The table below lists ionisation energy, minimum direct gap and electron affinity for 10 films with (11-20) faces. All values were calculated with r2SCAN in GPAW 26.7.0.

\begin{tabular}{lrrrrr}
\hline
crystal & crystal structure & film & ionisation energy (eV) & minimum direct gap (eV) & electron affinity (eV) \\
\hline
SiC(11-20) & wurtzite & 6.2 Å, H-capped & 5.5 & 3.857 & 1.621 \\
KInS2(11-20) & R-3m & 7.9 Å & 5.5 & 3.018 & 2.514 \\
NaYS2(11-20) & R-3m & 5.9 Å & 4.7 & 2.016 & 2.690 \\
KIO3(11-20) & R3m & 9.2 Å & 6.3 & 3.623 & 2.774 \\
AlGaInAs3(11-20) & P3m1 & 4.2 Å & 5.6 & 2.131 & 3.563 \\
TiSiC2(11-20) & P3m1 & 4.9 Å & 4.3 & 0.704 & 3.693 \\
Al2SbAs(11-20) & P3m1 & 8.4 Å & 5.4 & 1.711 & 3.726 \\
ZnCdTeSe(11-20) & R3m & 6.5 Å & 5.7 & 1.948 & 3.736 \\
InBiTe2(11-20) & R-3m & 4.5 Å & 4.6 & 0.841 & 3.839 \\
GeTe(11-20) & R3m & 8.4 Å & 4.9 & 0.944 & 4.086 \\
\hline
\end{tabular}

As a general tendency, the electron affinity is smaller in crystals whose minimum direct gap is larger. For ZnCdTeSe(11-20) and TiSiC2(11-20) the pattern is reversed: ZnCdTeSe(11-20) leads in minimum direct gap (1.948 eV against 0.704 eV), yet its electron affinity is larger (3.736 eV against 3.693 eV).